## Calculated effective electron mass and band gap for crystals that contain germanium

The workflow computed effective electron mass and band gap for 8 crystals that contain germanium. It used RPBE as the method and VASP as the program. The results are collected in the following table. The crystal structures were relaxed beforehand with PBEsol. The chemical formula alone gives the mean atomic mass. It is listed for reference, not as a calculated result.

| crystal | structure | mean atomic mass (u) | electron mass (mₑ) | band gap (eV) |
|---|---|---|---|---|
| Ca2GeO4 | P2_1/c | 31 | 0.47 | 4.261 |
| HfSiGe4Sn2O16 | P1 | 41 | 0.61 | 3.222 |
| GeO2 | P6_222 | 35 | 0.39 | 3.133 |
| Ge2SiN4 | P2_1/m | 33 | 0.34 | 2.991 |
| MgZnGeO4 | Imma | 32 | 0.31 | 2.006 |
| SiGe4SnN8 | Pm | 39 | 0.27 | 1.993 |
| Ge2SnN4 | P2_1/m | 46 | 0.19 | 1.249 |
| Si5Ge9 | R3m | 57 | 0.26 | 0.525 |

As a rule, the effective electron mass is larger in crystals whose band gap is larger. Ca2GeO4 and HfSiGe4Sn2O16 are an example of an exception. Although the band gap of Ca2GeO4 is larger, at 4.261 eV against 3.222 eV, its effective electron mass is smaller, at 0.47 mₑ against 0.61 mₑ. For HfSiGe4Sn2O16, the effective electron mass is 0.61 mₑ. No other crystal in the table reaches this value. At the other end, Ge2SnN4 has the smallest effective electron mass, 0.19 mₑ. Averaged over the 4 crystals that contain oxygen, the effective electron mass is 0.45 mₑ. Averaged over the others, it is 0.27 mₑ.